## Table of change in volume per atom and distance to the site's neighbours for point defects in crystals that contain zinc

Here we give the change in volume per atom and distance to the site's neighbours of 15 point defects in crystals that contain zinc. The values come from PET-OMat-S calculations in UPET 0.3.1.

| crystal | crystal structure | defect | change in volume (%) | mean distance to neighbours (Å) |
|---|---|---|---|---|
| MgZnCdTe3 | P3m1 | B-doped, cell of 24 atoms | -2.368 | 2.404 |
| Cu2ZnSnS4 | I-42m | Ru-doped, cell of 32 atoms | -2.162 | 2.262 |
| MgZnGeSnO6 | R3 | Al-doped, cell of 40 atoms | -1.927 | 1.874 |
| ZnCd3Se4 | P3m1 | 8.33% Al | -1.058 | 2.456 |
| MnZnSe2 | R3m | 12.5% Cr | -0.706 | 2.520 |
| ZnCdSeS | P3m1 | Cu-doped, cell of 36 atoms | -0.687 | 2.424 |
| ZnHgSn2Sb4 | I-4 | In-doped, cell of 32 atoms | -0.399 | 2.860 |
| MgZn5O6 | P3m1 | Cu-doped, cell of 36 atoms | -0.176 | 2.015 |
| MgZn4Cd3O8 | P3m1 | 12.5% Ni | -0.169 | 2.020 |
| Mg4ZnO5 | I4/m | Al-doped, cell of 40 atoms | 0.611 | 1.993 |
| Sr2ZnMoO6 | I4/m | Ta-doped, cell of 40 atoms | 0.775 | 1.998 |
| ZnCuS2 | P3m1 | Ag-doped, +2% biaxial strain in the (0001) plane, cell of 36 atoms | 0.902 | 2.485 |
| ZnO | wurtzite | As-doped, cell of 48 atoms | 1.266 | 2.072 |
| MgZn3S4 | Pmm2 | 25% P, +3% biaxial strain in the (001) plane | 2.544 | 2.499 |
| Zn5CdO6 | Pmm2 | In-doped, cell of 24 atoms | 3.263 | 2.123 |

Of all crystals here, In-doped Zn5CdO6 has the largest change in volume per atom. Its value is 3.263 %. The smallest change in volume per atom belongs to B-doped MgZnCdTe3, with -2.368 %. In this table, the change in volume per atom and the distance to the site's neighbours show no clear relation. Split the table in two. The 3 crystals that contain tin have a mean change in volume per atom of -1.496 %. The remaining ones average 0.350 %.